The table below lists the work function and density of states near the Fermi level of 20 films with (11-20) faces, calculated with PBEsol in VASP 6.6.1.

| crystal | crystal structure | film | work function (eV) | DOS within 0.2 eV of the Fermi level (states/eV per atom) |
|---|---|---|---|---|
| SrCa2Si6(11-20) | – | 12 Å, Sr at the surface | 3.50 | 0.221 |
| AuPd2Sn2(11-20) | P3m1 | 8.9 Å | 4.63 | 0.455 |
| ZrHfC2(11-20) | R-3m | 6.6 Å | 3.23 | 0.253 |
| HfNiSi4(11-20) | R-3m | 5.5 Å | 4.58 | 0.512 |
| CdPb(11-20) | R-3m | 11.8 Å | 3.84 | 0.501 |
| SrGaCu2(11-20) | R-3m | 6.4 Å | 3.50 | 0.634 |
| Ti2SiGe(11-20) | P-6m2 | 5.2 Å | 3.88 | 0.922 |
| Ta2NbSi3C6(11-20) | – | 10 Å, Nb at the surface | 3.98 | 0.263 |
| Zr5Hf3Al2(11-20) | – | 8 Å, Al at the surface | 3.55 | 1.288 |
| TiMoN2(11-20) | P-6m2 | 4.3 Å | 3.91 | 0.694 |
| TiB2(11-20) | P6/mmm | 10.6 Å | 4.75 | 0.452 |
| LaCu2(11-20) | P6/mmm | 6.4 Å | 3.39 | 0.921 |
| Ga2Te3(11-20) | R-3m | 6.1 Å | 4.87 | 0.462 |
| Ta3W2C5(11-20) | – | 8 Å, W at the surface | 4.65 | 0.599 |
| Ag6Au(11-20) | R-3 | 3.8 Å | 4.53 | 0.306 |
| TiSnSe(11-20) | P3m1 | 8.4 Å | 4.46 | 0.843 |
| TiAl2Ni3(11-20) | P-3m1 | 6.1 Å | 4.64 | 0.634 |
| Ni2SbAs(11-20) | P-6m2 | 3.8 Å | 4.44 | 0.520 |
| Li4InAg2Bi(11-20) | R3m | 11.6 Å | 3.82 | 0.290 |
| AgAu(11-20) | WC type | 8.6 Å | 4.68 | 0.368 |

No clear trend connects the density of states near the Fermi level with the work function for these crystals. The work function is largest for Ga2Te3(11-20) and smallest for ZrHfC2(11-20), at 4.87 eV and 3.23 eV respectively.